# Table of electron affinity, minimum direct gap and ionisation energy for films with (11-20) faces

This table contains calculated electron affinity, minimum direct gap and ionisation energy for 19 films with (11-20) faces. Method: PBEsol. Program: GPAW. Lattice parameters and atomic positions come from an earlier relaxation with PBE.

```
crystal	crystal structure	film	electron affinity (eV)	minimum direct gap (eV)	ionisation energy (eV)
BN(11-20)	wurtzite	5.1 Å	2.66	3.9	6.5
ZnS(11-20)	wurtzite	3.8 Å	3.29	3.1	6.4
CaGa2As2(11-20)	R-3m	8.1 Å	3.52	0.2	3.8
VTlC2(11-20)	R3m	7.0 Å	3.64	0.4	3.9
ZnHgBiBr(11-20)	P3m1	4.7 Å	3.66	1.6	5.0
SrCaCu2Sb2(11-20)	P-3m1	6.8 Å	3.72	0.3	4.0
AlGaIn2P4(11-20)	P3m1	8.1 Å	3.74	1.8	5.5
Ga2SbP(11-20)	P3m1	8.3 Å	3.80	1.2	4.9
Sn3Te2Se(11-20)	P-3m1	8.9 Å	3.87	0.7	4.5
CdSnTe3(11-20)	R3m	4.4 Å	3.91	1.2	5.0
AlIn2AsP2(11-20)	P3m1	8.3 Å	4.00	1.4	5.3
InBP2(11-20)	R3m	3.7 Å	4.27	1.1	5.4
Cd2AsBr(11-20)	P3m1	9.0 Å	4.36	0.8	5.2
SiSnC2(11-20)	P6_3mc	8.4 Å	4.40	0.4	4.8
Ga3Sb2As(11-20)	P3m1	6.4 Å	4.47	0.5	4.7
BP(11-20)	wurtzite	14.4 Å	4.49	1.3	5.2
Cd2HgSeS2(11-20)	P3m1	8.5 Å	4.65	1.2	5.8
Cd3Hg3Te2S4(11-20)	–	7 Å, S at the surface	5.04	0.6	5.6
LiNbS3(11-20)	R3c	12.6 Å	5.19	0.9	6.1
```

CaGa2As2(11-20) has the smallest minimum direct gap in the table, at 0.2 eV. The largest minimum direct gap, 3.9 eV, is found for BN(11-20). Crystals with a higher ionisation energy tend to have a larger minimum direct gap. An exception is LiNbS3(11-20): its ionisation energy is higher than that of ZnHgBiBr(11-20) (6.1 eV against 5.0 eV), but its minimum direct gap is smaller (0.9 eV against 1.6 eV). Ionisation energy: 5.6 eV (Cd3Hg3Te2S4(11-20)) against 4.9 eV (Ga2SbP(11-20)). Minimum direct gap: 0.6 eV (Cd3Hg3Te2S4(11-20)) against 1.2 eV (Ga2SbP(11-20)). Here too the ionisation energy of Cd3Hg3Te2S4(11-20) is higher and its minimum direct gap is smaller, contrary to the tendency. The 3 crystals that contain boron have a mean minimum direct gap of 2.1 eV, the remaining ones a mean of 1.0 eV.